Calculated values (PET-MAD-S 1.6, UPET) of the mean nearest-neighbour distance and Young's modulus for 19 crystals that contain indium follow.

```
crystal       structure  mean nearest-neighbour distance (Å)  Young's modulus (GPa)
AlInAs2            P3m1                                2.502                     81
Ga4InSb3P2         Imm2                                2.482                     83
YSc4InN6           C2/m                                2.235                    314
AlGa2InSb3P          P1                                2.548                     70
AlIn4Sb2As3          Cm                                2.614                     66
GaIn5Sb6             Cm                                2.757                     56
Sc5InN6          P4/mmm                                2.229                    356
AlGa3In2Sb6        Pmm2                                2.692                     64
InN           NiAs type                                2.350                    131
In2Ag2TeS3           C2                                2.540                     34
InBSb2            P-4m2                                2.468                     78
AlGaInAs3            Cm                                2.481                     88
InAlN2             R-3m                                2.137                    334
Li2AlInTe4          I-4                                2.684                     33
Ga2In3SbAsP3         Pm                                2.509                     79
Al2In2Se3S3          C2                                2.475                     81
AlInAs2           P-4m2                                2.514                     81
In2BiSbTe4         C2/m                                3.167                     40
Al2InB3N6            Cm                                1.658                    283
```

Young's modulus and mean nearest-neighbour distance tend to move in opposite directions in this table. AlInAs2 (P3m1) and InBSb2 do not fit. The Young's modulus is higher for AlInAs2 (P3m1) (81 GPa against 78 GPa), while the mean nearest-neighbour distance of AlInAs2 (P3m1) is larger (2.502 Å against 2.468 Å). Averaged over the 5 crystals that contain nitrogen, the Young's modulus is 284 GPa. For the remaining crystals it is 67 GPa. The highest Young's modulus in the table belongs to Sc5InN6 (356 GPa), the lowest to Li2AlInTe4 (33 GPa).